Computed lattice parameter b, Young's modulus and transverse speed of sound for a set of crystals of space group P1 that contain arsenic

Table 1 gives calculated values of lattice parameter b, Young's modulus and transverse speed of sound for 9 crystals of space group P1 that contain arsenic. The calculations used GFN1-xTB and were run in tblite.

| crystal | b (Å) | Young's modulus (GPa) | transverse speed of sound (km/s) |
|---|---|---|---|
| AlGaInAs3 | 6.998 | 54.5 | 2.0 |
| AlGa2As2P | 6.943 | 62.9 | 2.4 |
| Al3Ga4As7 | 6.964 | 74.8 | 2.5 |
| AlGa5As4P2 | 6.978 | 76.3 | 2.6 |
| Ga6In2SbAsP6 | 8.162 | 82.7 | 2.7 |
| AlGa4InAs3P3 | 6.972 | 81.5 | 2.7 |
| AlGa3In2AsP5 | 5.720 | 85.4 | 2.8 |
| Al3Ga3As4P2 | 6.901 | 82.7 | 2.8 |
| B4AsPN2 | 5.142 | 241.8 | 5.1 |

Crystals with a higher transverse speed of sound tend to have a higher Young's modulus. Of the crystals listed, B4AsPN2 has the highest Young's modulus, at 241.8 GPa. The lowest Young's modulus belongs to AlGaInAs3, at 54.5 GPa.